Calculated elastic constant C12 and formation energy for crystals of space group R3m that contain silicon

This entry collects elastic constant C12 and formation energy of 17 crystals of space group R3m that contain silicon, each obtained with MACE-MPA-0 in MACE 0.3.16.

| crystal | C12 (GPa) | formation energy (eV/atom) |
|---|---|---|
| Si5Ge2C3 | 55.00 | 0.38 |
| SiSn2Pb7 | 25.48 | 0.29 |
| NbSi4Ge4C | 57.38 | 0.26 |
| In4SiPb | 28.17 | 0.18 |
| SiGe3Sn6 | 36.41 | 0.09 |
| Si5Ge3Sn2 | 48.88 | 0.08 |
| Si9Ge5 | 50.42 | 0.02 |
| SiGe9 | 46.31 | 0.01 |
| ZrSi4C5 | 123.51 | −0.09 |
| HfSi4C5 | 118.66 | −0.11 |
| TaWSiC | 107.82 | −0.17 |
| TiSi4C5 | 133.24 | −0.20 |
| ZrCoSi2Ge2 | 80.63 | −0.34 |
| HfTiV2Si4 | 122.60 | −0.36 |
| HfTiNb2Si4 | 61.57 | −0.38 |
| Co2PtRu2Si10 | 134.13 | −0.39 |
| Ta2Nb2SiC3 | 163.05 | −0.53 |

The formation energy ranges from −0.53 eV/atom for Ta2Nb2SiC3 to 0.38 eV/atom for Si5Ge2C3. The elastic constant C12 tends to run against the formation energy: a higher formation energy usually comes with a lower elastic constant C12. The tendency does not hold for ZrSi4C5 and HfTiNb2Si4. With a higher formation energy (−0.09 eV/atom against −0.38 eV/atom), ZrSi4C5 still has a higher elastic constant C12 (123.51 GPa against 61.57 GPa). Another counterexample comes from Si5Ge2C3, whose formation energy (0.38 eV/atom) is higher than that of SiGe3Sn6 (0.09 eV/atom). Its elastic constant C12, however, is higher, at 55.00 GPa versus 36.41 GPa for SiGe3Sn6. Averaged over the 3 crystals that contain titanium, the formation energy is −0.31 eV/atom, compared with −0.02 eV/atom for the rest.